Calculated minimum optical phonon frequency, maximum zone-centre phonon frequency without LO shift and mean nearest-neighbour distance of crystals of three elements

Calculations with revPBE+D3 in SIESTA 5.4.2 provided the minimum optical phonon frequency, maximum zone-centre phonon frequency without LO shift and mean nearest-neighbour distance of 10 crystals of three elements, which are summarized in the table below.

| crystal | structure | min. optical phonon at Γ (cm⁻¹) | max. phonon at Γ, no LO shift (cm⁻¹) | mean nearest-neighbour distance (Å) |
|---|---|---|---|---|
| MgSiN2 | I-42d | 300.23 | 875.10 | 1.85 |
| SrSnO3 | Imma | 65.29 | 690.37 | 2.18 |
| MgZnO2 | Pmn2_1 | 100.69 | 534.00 | 2.00 |
| Sr2CaO3 | P-3m1 | 100.79 | 470.60 | 2.51 |
| Al5SbP4 | I-4 | 119.47 | 435.20 | 2.40 |
| MgSiAs2 | I-42d | 77.60 | 403.38 | 2.43 |
| MgAgP | Pnma | 17.67 | 328.92 | 2.57 |
| Ga2TeSe | R3m | 46.03 | 292.02 | 2.53 |
| InCuSe2 | I-42d | 44.71 | 224.84 | 2.48 |
| Cd2AsI | P3m1 | 30.17 | 216.99 | 2.71 |

There is a general tendency for the maximum zone-centre phonon frequency without LO shift to be lower in crystals whose mean nearest-neighbour distance is larger. An exception is found in Sr2CaO3 and MgSiAs2. The mean nearest-neighbour distance is 2.51 Å for Sr2CaO3 and 2.43 Å for MgSiAs2, so Sr2CaO3 has the larger mean nearest-neighbour distance, while its maximum zone-centre phonon frequency without LO shift, 470.60 cm⁻¹, is higher than that of MgSiAs2, 403.38 cm⁻¹.